For 10 crystals of space group Amm2, the minimum direct gap and volume per atom were computed with rev-vdW-DF2 in CP2K, and the results appear in the table.

```
crystal,minimum direct gap (eV),volume per atom (Å³)
HgAsI2N,1.3,32.9
HgPI2N,1.2,32.4
Al3GaSb4,0.4,30.2
Pb2SeS,0.9,28.8
Sn2SeS,0.6,26.8
Li5PS4Cl2,2.6,18.5
BaTiO3,2.7,13.3
CeZr3O8,2.1,11.8
CaTiO3,2.8,11.7
Zr3HfO8,4.2,11.2
```

The volume per atom ranged from 11.2 Å³ for Zr3HfO8 to 32.9 Å³ for HgAsI2N. Broadly, the crystals with the larger volumes per atom were those with the smaller minimum direct gaps. Not every pair followed this tendency. HgAsI2N had the larger volume per atom (32.9 Å³ against 26.8 Å³ for Sn2SeS), yet its minimum direct gap was larger: 1.3 eV against 0.6 eV. Among the 4 crystals that contain oxygen, the volume per atom averaged 12.0 Å³, against 28.3 Å³ among the rest.